Table of densities of states near the Fermi level for crystals of space group P6_3/mmc

The following densities of states near the Fermi level of 12 crystals of space group P6_3/mmc come from calculations I ran in GPAW with revPBE. The geometries come from a prior relaxation with PBEsol. I did not calculate the mean atomic mass. It follows from the chemical formula.

```
crystal	DOS within 0.2 eV of the Fermi level (states/eV per atom)	mean atomic mass (u)
Pt2Ge	0.526	154.26
Zr3Hf	0.903	113.04
CoIrGe	0.688	107.93
Ag	0.269	107.87
Cu3Sn	0.251	77.34
Mn3Sn	0.878	70.88
CdNi2Si	0.487	64.47
Co2Ge	1.009	63.50
Co2Si	0.853	48.65
Ni2Si	0.549	48.49
Fe2Si	0.898	46.59
CaNi2Si	0.559	46.39
```

In this set, knowing the density of states near the Fermi level of a crystal tells little about its mean atomic mass. Although the density of states near the Fermi level of Zr3Hf (0.903 states/eV per atom) is close to that of Fe2Si (0.898 states/eV per atom), their values of mean atomic mass, 113.04 u and 46.59 u, are well separated. Averaged over the 3 crystals that contain cobalt, the density of states near the Fermi level is 0.850 states/eV per atom. For the rest it is 0.591 states/eV per atom. I find the largest value of density of states near the Fermi level for Co2Ge, 1.009 states/eV per atom, and the smallest for Cu3Sn, 0.251 states/eV per atom.